Results for crystals of space group P2/m: minimum optical phonon frequency, mean nearest-neighbour distance and Young's modulus

We calculate minimum optical phonon frequency, mean nearest-neighbour distance and Young's modulus for 13 crystals of space group P2/m with MACE-MPA-0, running MACE, and list the results below.

```
crystal     min. optical phonon at Γ (cm⁻¹)  mean nearest-neighbour distance (Å)  Young's modulus (GPa)
InAg7O4                                17.6                                2.109                    8.4
InCuAu2Sn4                            -28.1                                2.781                   31.4
In2NiCu                                43.6                                2.642                  101.0
HfCd4SiO8                            -208.5                                2.057                  125.7
ZnCoPt2O4                              68.6                                1.953                  151.4
AlGaCu2O4                              96.1                                1.897                  165.4
TiAl8CoNi4                            102.0                                2.450                  186.6
NiPtMo2                                47.7                                2.700                  187.7
CoNiPdPt                               48.5                                2.645                  228.4
Ni7Pd                                  88.6                                2.488                  236.6
Co3Ni                                 108.9                                2.465                  255.0
Co4PdPt2Ru                             47.1                                2.624                  274.6
ScAl2InN4                             127.8                                2.127                  318.7
```

- The table shows the minimum optical phonon frequency mostly following the Young's modulus: higher Young's modulus, higher minimum optical phonon frequency.
- Co4PdPt2Ru and AlGaCu2O4 do not fit the tendency. With the higher Young's modulus (274.6 GPa against 165.4 GPa), Co4PdPt2Ru still has the lower minimum optical phonon frequency (47.1 cm⁻¹ against 96.1 cm⁻¹).
- We split the table: 3 crystals contain aluminium and average 108.6 cm⁻¹ for the minimum optical phonon frequency, the remaining ones 23.4 cm⁻¹.

In the phonon table, a minus sign marks an imaginary frequency. Such a frequency shows that the crystal is not stable in the form given here.